Table: outward shift of the neighbours and maximum shift of a host atom of point defects in crystals that contain phosphorus

Listed below are the outward shift of the neighbours and maximum shift of a host atom of 7 point defects in crystals that contain phosphorus, as calculated with r2SCAN in the unnamed code.

| crystal | crystal structure | defect | mean outward shift of neighbours (Å) | max. shift of a host atom (Å) |
|---|---|---|---|---|
| In2AsP | R3m | As-on-In antisite (next to 4 As), cell of 32 atoms | −0.012 | 0.02 |
| In5Sb2AsP2 | R3m | Sb-on-In antisite (next to 3 P and 1 Sb), cell of 30 atoms | 0.112 | 0.18 |
| TaAsP | C2/m | As-on-Ta antisite, cell of 36 atoms | 0.088 | 0.21 |
| Sr2Au2AsP | P-6m2 | Au vacancy (next to 3 P), cell of 23 atoms | 0.019 | 0.09 |
| Al2GaAs2P | P3m1 | As-on-Al antisite (next to 3 As and 1 P), cell of 24 atoms | 0.139 | 0.19 |
| TaNb3AsP3 | Pmm2 | Nb vacancy (next to 4 As and 2 P), cell of 31 atoms | −0.049 | 0.06 |
| GaIn4P5 | R3m | In-on-P antisite (site 1 of 5), cell of 30 atoms | 0.172 | 0.24 |

Of all crystals here, the As-on-In antisite in In2AsP comes out with the smallest maximum shift of a host atom, 0.02 Å. At the other end is the In-on-P antisite in GaIn4P5, with 0.24 Å. In most cases, the crystal with the larger maximum shift of a host atom also has the larger outward shift of the neighbours. This does not hold for the As-on-Ta antisite in TaAsP and the Sb-on-In antisite in In5Sb2AsP2. The maximum shift of a host atom of the As-on-Ta antisite in TaAsP is larger (0.21 Å against 0.18 Å), but its outward shift of the neighbours of 0.088 Å is smaller than the 0.112 Å of the Sb-on-In antisite in In5Sb2AsP2.